Listed below are the density of states near the Fermi level and outward shift of the neighbours of 15 point defects in crystals that contain tungsten, as calculated in VASP 6.6.1 with PBE.

| crystal | crystal structure | defect | DOS within 0.4 eV of the Fermi level (states/eV per atom) | mean outward shift of neighbours (Å) |
|---|---|---|---|---|
| HfWN2 | P-6 | W-on-Hf antisite (6-fold site), cell of 36 atoms | 0.274 | −0.06 |
| WMoSi4 | Cmmm | Mo vacancy, cell of 35 atoms | 0.132 | −0.04 |
| W3Mo5 | Pmmm | W vacancy (next to 6 Mo and 2 W), cell of 31 atoms | 0.601 | −0.02 |
| W2MoC3 | P-6m2 | W-on-Mo antisite, cell of 24 atoms | 0.175 | 0.00 |
| ZrW2 | I4_1/amd | W-on-Zr antisite, −2.4% biaxial strain in the (001) plane, cell of 24 atoms | 0.503 | −0.02 |
| Ir2RuWO8 | Pmmm | Ru-on-Ir antisite (site 1 of 2), cell of 24 atoms | 0.499 | 0.00 |
| W3Si5Ge | Fmm2 | W vacancy (next to 3 Ge and 7 Si), cell of 26 atoms | 0.185 | −0.03 |
| NbW2CN2 | P3m1 | N vacancy (next to 6 W), cell of 23 atoms | 0.347 | −0.02 |
| Nb3W2C2N3 | P3m1 | C vacancy (site 1 of 2), cell of 39 atoms | 0.275 | 0.01 |
| Al10WMo | P312 | Al vacancy (site 2 of 5), cell of 35 atoms | 0.281 | −0.04 |
| TiAl6W | C2/m | Al vacancy (next to 8 Al, 3 Ti and 1 W), cell of 23 atoms | 0.402 | −0.04 |
| TaNb2WC2 | P3m1 | Ta vacancy, cell of 23 atoms | 0.443 | 0.05 |
| NbWB4 | P-6m2 | B vacancy (site 2 of 6), cell of 47 atoms | 0.273 | 0.11 |
| Nb2WCN2 | P3m1 | W vacancy, cell of 23 atoms | 0.373 | 0.11 |
| NbW2Mo | C2/m | W vacancy, cell of 31 atoms | 0.612 | −0.03 |

Of the crystals in the table, the W vacancy in NbW2Mo has the highest density of states near the Fermi level (0.612 states/eV per atom) and the Mo vacancy in WMoSi4 the lowest (0.132 states/eV per atom). There is no evident relation in this table between the outward shift of the neighbours of a crystal and its density of states near the Fermi level.